Formation energy and density of states near the Fermi level of crystals of two elements

The following table collects calculated values of the formation energy and density of states near the Fermi level for 8 crystals of two elements. Each value was obtained with PBEsol, as implemented in CP2K 2026.2.

| crystal | structure | formation energy (eV/atom) | DOS within 0.2 eV of the Fermi level (states/eV per atom) |
|---|---|---|---|
| HfTe | WC type | −0.667 | 0.113 |
| AlPd | P2_13 | −0.936 | 0.249 |
| Au5Sb | R32 | 0.064 | 0.283 |
| NaHg | Cmcm | −0.303 | 0.350 |
| Al3Pt | Cu3Au type | −0.467 | 0.436 |
| NiSe | NiAs type | −0.267 | 0.652 |
| Ru6W | I4/mmm | 0.115 | 1.025 |
| YCo5 | P6/mmm | −0.066 | 1.455 |

The formation energy and the density of states near the Fermi level tend to increase together. The tendency does not hold for Au5Sb and Al3Pt. Of the two, Au5Sb has the higher formation energy, at 0.064 eV/atom compared with −0.467 eV/atom. Its density of states near the Fermi level, however, is lower: 0.283 states/eV per atom compared with 0.436 states/eV per atom. The formation energy ranges from −0.936 eV/atom for AlPd to 0.115 eV/atom for Ru6W.